## Calculated bulk modulus, density and shear modulus of crystals that contain nitrogen

Using UPET with PET-OMat-S+D3(BJ), we computed bulk modulus, density and shear modulus for 14 crystals that contain nitrogen. The values follow.

| crystal | structure | bulk modulus (GPa) | density (g/cm³) | shear modulus (GPa) |
|---|---|---|---|---|
| MgZnIn2Si2N6 | P1 | 161.2 | 5.302 | 85.41 |
| GaB3P2N2 | Imm2 | 56.2 | 2.856 | 30.26 |
| AlGa9In2N12 | P31m | 167.8 | 6.032 | 97.62 |
| BN | wurtzite | 378.2 | 3.509 | 387.45 |
| Ge2SiN4 | P2_1/m | 196.4 | 4.622 | 87.34 |
| ScInN2 | Pmmn | 180.9 | 6.515 | 110.01 |
| YSc2InN4 | Pmm2 | 182.7 | 5.849 | 119.12 |
| ZnSnN2 | F-43m | 130.8 | 6.424 | 61.71 |
| Si2GeN4 | P2_1/m | 216.5 | 3.952 | 101.63 |
| Ca3AsN | Pm-3m | 67.0 | 3.336 | 57.06 |
| Si3C3N8 | R3 | 224.3 | 3.100 | 124.83 |
| Al2GaP2N | P3m1 | 100.8 | 3.292 | 51.17 |
| YScInN3 | P3m1 | 176.3 | 6.315 | 101.46 |
| Al2Ga9InN12 | P31m | 175.0 | 5.740 | 108.06 |

- The density and the shear modulus show no clear relation in this table.
- Of all entries, ScInN2 has the highest density, at 6.515 g/cm³, and GaB3P2N2 the lowest, at 2.856 g/cm³.
- Mean density: 5.959 g/cm³ for the 6 crystals that contain indium, 3.886 g/cm³ for the others.